Crystals of space group Cmmm and their calculated Fermi velocity, maximum zone-centre phonon frequency without LO shift, mean nearest-neighbour distance and formation energy

We list 7 crystals of space group Cmmm in the table below. Each row shows the Fermi velocity, maximum zone-centre phonon frequency without LO shift, mean nearest-neighbour distance and formation energy of one crystal. These values were computed with PBEsol in SIESTA 5.4.2.

```
crystal,mean Fermi velocity (×10⁵ m/s),"max. phonon at Γ, no LO shift (cm⁻¹)",mean nearest-neighbour distance (Å),formation energy (eV/atom)
Cu2SnSb,10.6,161.8,2.910,0.281
InCu2Sn,10.6,189.7,2.879,0.204
TaNb,5.4,170.7,2.838,0.001
TaV,4.0,219.5,2.676,0.083
TiV,3.0,200.8,2.670,0.117
TaCr,5.3,245.9,2.588,0.152
Cu3Rh,3.9,288.8,2.557,0.058
```

The table shows a tendency. The maximum zone-centre phonon frequency without LO shift mostly falls as the mean nearest-neighbour distance grows. InCu2Sn and TaNb go against this tendency. The mean nearest-neighbour distance of InCu2Sn is larger, at 2.879 Å against 2.838 Å. Yet its maximum zone-centre phonon frequency without LO shift is higher, at 189.7 cm⁻¹ against 170.7 cm⁻¹.